Minimum direct gap and mean nearest-neighbour distance in a set of crystals of two elements

The table gives the minimum direct gap and mean nearest-neighbour distance of 10 crystals of two elements, all of which I computed at the PBE level using GPAW.

<table>
<tr><th>crystal</th><th>minimum direct gap (eV)</th><th>mean nearest-neighbour distance (Å)</th></tr>
<tr><td>Si5Ge3 (Cmm2)</td><td>0.428</td><td>2.400</td></tr>
<tr><td>AgCl (zinc blende)</td><td>1.288</td><td>2.623</td></tr>
<tr><td>Cs3Sb (Fm-3m)</td><td>0.987</td><td>4.044</td></tr>
<tr><td>KI (CsCl type)</td><td>3.618</td><td>3.752</td></tr>
<tr><td>MgO (wurtzite)</td><td>3.444</td><td>1.994</td></tr>
<tr><td>Mg3P2 (Pn-3m)</td><td>1.226</td><td>2.607</td></tr>
<tr><td>SiO2 (P6_322)</td><td>5.506</td><td>1.630</td></tr>
<tr><td>InI (zinc blende)</td><td>2.271</td><td>3.410</td></tr>
<tr><td>BaSi2 (Pnma)</td><td>0.889</td><td>2.749</td></tr>
<tr><td>AgCl (wurtzite)</td><td>1.286</td><td>2.619</td></tr>
</table>

I find no clear relation between the mean nearest-neighbour distance and the minimum direct gap in this set. In terms of mean nearest-neighbour distance, Cs3Sb (4.044 Å) and SiO2 (1.630 Å) mark the two ends of the set.